**Exercise: band gap, mean nearest-neighbour distance and density across crystals of space group I2_12_12_1 that contain phosphorus**

Using VASP 6.6.1 with PBEsol, band gap, mean nearest-neighbour distance and density were computed for 14 crystals of space group I2_12_12_1 that contain phosphorus, and these values make up the table below.

| crystal | band gap (eV) | mean nearest-neighbour distance (Å) | density (g/cm³) |
|---|---|---|---|
| PNO | 5.1 | 1.5800 | 2.68 |
| AlBPN | 0.6 | 1.8021 | 3.08 |
| CaSiAsP | 0.9 | 2.4252 | 3.25 |
| ZnSiAsP | 1.0 | 2.3145 | 4.14 |
| AlBSbP | 0.2 | 2.1867 | 4.17 |
| AlIn3P4 | 1.1 | 2.4595 | 4.28 |
| ZnSiSbP | 0.4 | 2.3887 | 4.51 |
| ZnGeAsP | 0.8 | 2.3719 | 4.82 |
| InAgPBr | 0.5 | 2.5124 | 5.02 |
| GaInSbP | 0.3 | 2.4984 | 5.26 |
| CdSnAsP | 0.0 | 2.5604 | 5.28 |
| InCuPI | 0.2 | 2.4176 | 5.31 |
| MgSnBiP | 0.0 | 2.6330 | 5.31 |
| In4As3P | 0.0 | 2.5958 | 5.40 |

Of all entries, In4As3P shows the highest density (5.40 g/cm³), while PNO shows the lowest (2.68 g/cm³). As a rule, though not without exceptions, a larger mean nearest-neighbour distance goes together with a higher density in this table. Against the tendency, InAgPBr combines a larger mean nearest-neighbour distance than InCuPI (2.5124 Å against 2.4176 Å) with a density that is lower (5.02 g/cm³ against 5.31 g/cm³).